## Table of minimum direct gap and effective electron mass for crystals that contain hydrogen

I used GPAW 26.7.0 with GLLB-SC to calculate the minimum direct gap and effective electron mass of 7 crystals that contain hydrogen, and the table lists the results. The crystal structures were relaxed beforehand with a different method, PBEsol.

| crystal | structure | minimum direct gap (eV) | electron mass (mₑ) |
|---|---|---|---|
| Mg3SbH3 | Pm-3m | 3.944 | 0.311 |
| SrAlSiH | P3m1 | 2.059 | 0.322 |
| BaAlSiH | P3m1 | 2.028 | 0.367 |
| AlH3 | R-3c | 5.713 | 0.399 |
| LiHS | Pmc2_1 | 5.894 | 0.541 |
| CaMg3H8 | Immm | 6.355 | 0.690 |
| CaH2 | Pnma | 6.598 | 0.734 |

- As a tendency, the minimum direct gap and the effective electron mass rise together: the crystals whose minimum direct gap is larger are mostly those whose effective electron mass is larger.
- The tendency does not hold for Mg3SbH3 and BaAlSiH. The minimum direct gap is 3.944 eV for Mg3SbH3 and 2.028 eV for BaAlSiH, so it is larger for Mg3SbH3, whereas the effective electron mass of Mg3SbH3 (0.311 mₑ) is smaller than that of BaAlSiH (0.367 mₑ).
- Crystals that contain aluminium, of which there are 3, average 0.363 mₑ in effective electron mass, while the others average 0.569 mₑ.